**Minimum direct gaps across crystals of space group R3m**

Using VASP with HSE03, we calculated the minimum direct gaps of 12 crystals of space group R3m. The table summarises these values. All structures had first been relaxed with r2SCAN, and the calculations were then done on those structures. Unlike the other columns, the mean atomic mass needs no calculation of the crystal. The formula fixes it.

```json
[
  {"crystal": "In7As6P", "mean atomic mass (u)": 91.7, "minimum direct gap (eV)": 0.33},
  {"crystal": "CdHgSeS", "mean atomic mass (u)": 106.0, "minimum direct gap (eV)": 0.56},
  {"crystal": "SnPb4TeS4", "mean atomic mass (u)": 120.3, "minimum direct gap (eV)": 0.60},
  {"crystal": "AlGaIn2As4", "mean atomic mass (u)": 78.3, "minimum direct gap (eV)": 0.61},
  {"crystal": "ZnCdTe2", "mean atomic mass (u)": 108.2, "minimum direct gap (eV)": 1.37},
  {"crystal": "CdSnTe2", "mean atomic mass (u)": 121.6, "minimum direct gap (eV)": 1.51},
  {"crystal": "AlGaIn2P4", "mean atomic mass (u)": 56.3, "minimum direct gap (eV)": 1.53},
  {"crystal": "Al3GaInP5", "mean atomic mass (u)": 42.0, "minimum direct gap (eV)": 2.02},
  {"crystal": "Zn4CdSe2S3", "mean atomic mass (u)": 62.8, "minimum direct gap (eV)": 2.22},
  {"crystal": "Al7As6P", "mean atomic mass (u)": 47.8, "minimum direct gap (eV)": 2.65},
  {"crystal": "Be4CdSe2S3", "mean atomic mass (u)": 40.3, "minimum direct gap (eV)": 2.93},
  {"crystal": "MgZnO2", "mean atomic mass (u)": 30.4, "minimum direct gap (eV)": 2.94}
]
```

The minimum direct gap ranges from 0.33 eV for In7As6P up to 2.94 eV for MgZnO2. There is a general tendency for the minimum direct gap to be smaller in crystals whose mean atomic mass is higher. An exception appears with CdSnTe2 and In7As6P. The minimum direct gap of CdSnTe2 is larger (1.51 eV, against 0.33 eV for In7As6P), even though CdSnTe2 has the higher mean atomic mass (121.6 u, against 91.7 u). These calculations are silent on whether the crystals can be made in practice. Several of them may exist only on paper.